### Films with (010) faces: ionisation energy and band gap

Below are the ionisation energy and band gap of 10 films with (010) faces. All values were calculated with PBE, using VASP.

| crystal | crystal structure | film | ionisation energy (eV) | band gap (eV) |
|---|---|---|---|---|
| SiGe5(010) | Imm2 | 6.1 Å, H-capped | 4.751 | 1.219 |
| CuSbS2(010) | Pnma | 5.7 Å | 4.965 | 0.836 |
| Na2MnCl4(010) | Pbam | 18.1 Å | 5.503 | 2.079 |
| Sc4AlInN6(010) | Cmmm | 6.7 Å | 3.685 | 0.972 |
| Mg2CdHgTe4(010) | Cm | 11.7 Å | 5.444 | 1.452 |
| LuTaO4(010) | Pc | 5.1 Å | 7.481 | 3.859 |
| ZrHf3O8(010) | Immm | 6.9 Å | 7.394 | 3.983 |
| GaInS3(010) | Cm | 7.6 Å | 6.250 | 1.677 |
| Li2ZrO3(010) | C2/c | 9.1 Å | 5.455 | 3.051 |
| Cs2Rb2Se3S3(010) | Cm | 11.9 Å | 4.441 | 1.097 |

The highest ionisation energy belongs to LuTaO4(010) (7.481 eV), the lowest ionisation energy to Sc4AlInN6(010) (3.685 eV). Crystals with a larger band gap mostly have a higher ionisation energy as well. An exception: Li2ZrO3(010), with a larger band gap than GaInS3(010) (3.051 eV against 1.677 eV), has an ionisation energy of 5.455 eV, which is lower than the 6.250 eV of GaInS3(010). Mean ionisation energy: 6.777 eV for the 3 crystals that contain oxygen, 5.006 eV for the rest.